Computed volume per atom and density for a set of crystals of two elements

This table gives volume per atom and density for 13 crystals of two elements. The values are not measured. They were calculated with LDA+SOC, using VASP. The column with the mean atomic mass was not calculated. It is obtained from the formula of each crystal.

```
crystal,structure,volume per atom (Å³),mean atomic mass (u),density (g/cm³)
AgCl,rock salt,19.2,71.7,6.2
GaSb,Immm,22.2,95.7,7.2
CsCl,CsCl type,31.3,84.2,4.5
TlS,rock salt,22.7,118.2,8.6
Ta2S,P4/mmm,18.4,131.3,11.8
YHg,CsCl type,23.8,144.7,10.1
NaI,rock salt,30.7,74.9,4.1
PtSe2,CdI2 type,20.3,117.7,9.6
HfGe,CsCl type,17.5,125.6,11.9
PtRh,rock salt,16.2,149.0,15.2
KI,rock salt,39.8,83.0,3.5
KBr,rock salt,32.5,59.5,3.0
BaPb,rock salt,42.8,172.3,6.7
```

Of all crystals in the table, BaPb has the largest volume per atom and PtRh the smallest. The table shows a tendency for the density to decrease as the volume per atom increases. Some crystals do not fit this tendency. Compare YHg and AgCl. YHg has the larger volume per atom, 23.8 Å³ against 19.2 Å³. Its density, however, is higher: 10.1 g/cm³ against 6.2 g/cm³. The mean atomic mass explains the result. For YHg it is 144.7 u, and for AgCl it is 71.7 u. Because density equals mean atomic mass over volume per atom, the heavier atoms make YHg the denser crystal, although each of its atoms takes up more room. A further exception is BaPb compared with NaI. The volume per atom of BaPb is larger (42.8 Å³ versus 30.7 Å³), while its density is higher (6.7 g/cm³ versus 4.1 g/cm³). Why is BaPb denser than NaI? Its atoms are heavier on average, with a mean atomic mass of 172.3 u compared with 74.9 u. Since density is the mean atomic mass divided by the volume per atom, this outweighs the larger volume per atom of BaPb.